The bulk modulus, Young's modulus and maximum zone-centre phonon frequency without LO shift given below were computed for 11 crystals that contain nitrogen at the MACE-MPA-0 level, with MACE 0.3.16 used for all runs.

\begin{tabular}{lrrrr}
\hline
crystal & structure & bulk modulus (GPa) & Young's modulus (GPa) & max. phonon at Γ, no LO shift (cm⁻¹) \\
\hline
YAl4InN6 & Cm & 151.8 & 166.5 & 746.95 \\
Ti2N2O & Cc & 200.7 & 236.7 & 743.29 \\
AlGa4InN6 & Cm & 155.1 & 234.1 & 688.66 \\
AlGa2In3N6 & Cm & 126.2 & 168.8 & 668.61 \\
Ti2NbCN2 & Imm2 & 274.6 & 414.8 & 626.32 \\
Ta3Nb5N8 & P3m1 & 405.1 & 455.3 & 562.19 \\
Zr3Ti3CrN7 & Cm & 234.9 & 296.7 & 537.19 \\
TiMo3N2 & Imm2 & 258.8 & 244.1 & 511.95 \\
ZrNb2CN2 & P-3m1 & 268.6 & 292.3 & 492.67 \\
Zr3HfN4 & Pm-3m & 258.4 & 322.9 & 451.68 \\
In6Sb5N & P31m & 48.0 & 51.6 & 393.06 \\
\hline
\end{tabular}

The lowest Young's modulus is obtained for In6Sb5N (51.6 GPa) and the highest Young's modulus for Ta3Nb5N8 (455.3 GPa). Where a crystal has a higher Young's modulus than another, its bulk modulus is in most cases higher as well.

An exception is found for Zr3Ti3CrN7 and TiMo3N2: Zr3Ti3CrN7 has the higher Young's modulus of the two (296.7 GPa against 244.1 GPa), yet its bulk modulus is lower (234.9 GPa against 258.8 GPa). This is also observed for Zr3HfN4 and ZrNb2CN2. Here, Zr3HfN4 is found to have the higher Young's modulus of the two (322.9 GPa, against 292.3 GPa for ZrNb2CN2), but a bulk modulus of 258.4 GPa, which is lower than the 268.6 GPa of ZrNb2CN2.